Given: the band gap and lattice parameter a of 9 crystals of space group P3m1, as calculated with PBE+SOC in VASP. Unlike the other columns, the mean atomic mass comes from the formula, not from the calculations.

```
crystal   band gap (eV)  mean atomic mass (u)   a (Å)
WMoSiGe             0.0                 95.13  3.1620
SiGe4Sn3            0.0                 84.34  4.2678
WMoSiC              0.0                 79.97  2.9865
MgCdTeS             0.4                 74.09  4.3949
Ga2InN3             0.3                 49.38  3.3320
InBPN               0.0                 42.65  3.3748
AlGa2N3             2.1                 34.74  3.1816
GaBPN               0.4                 31.38  3.2087
AlBPN               1.3                 20.69  3.1731
```

The lattice parameter a gives no clear guide to the band gap here.